Formation energy, volume per atom and maximum zone-centre phonon frequency without LO shift of crystals of space group Pmm2

Here I have collected formation energy, volume per atom and maximum zone-centre phonon frequency without LO shift for 6 crystals of space group Pmm2. All values were calculated with MACE-MPA-0, using MACE.

\begin{tabular}{lrrr}
\hline
crystal & formation energy (eV/atom) & volume per atom (Å³) & max. phonon at Γ, no LO shift (cm⁻¹) \\
\hline
Zn3Ni3Sn2 & -0.0576 & 14.93 & 199.3 \\
CsGaSeO & -1.1508 & 26.18 & 383.7 \\
KGaSeO & -1.2594 & 22.61 & 438.2 \\
LiNb2AlO6 & -2.5097 & 12.16 & 885.3 \\
RbGaSeO & -1.2210 & 23.98 & 428.9 \\
Hf3TiSe8 & -1.1775 & 30.41 & 278.1 \\
\hline
\end{tabular}

The maximum zone-centre phonon frequency without LO shift is highest for LiNb2AlO6, with 885.3 cm⁻¹, and lowest for Zn3Ni3Sn2, with 199.3 cm⁻¹. Crystals with a higher formation energy tend to have a lower maximum zone-centre phonon frequency without LO shift, though not in every case. Compare CsGaSeO and Hf3TiSe8: formation energy −1.1508 eV/atom and −1.1775 eV/atom, maximum zone-centre phonon frequency without LO shift 383.7 cm⁻¹ and 278.1 cm⁻¹. Here the crystal with the higher formation energy has the higher maximum zone-centre phonon frequency without LO shift, against the trend.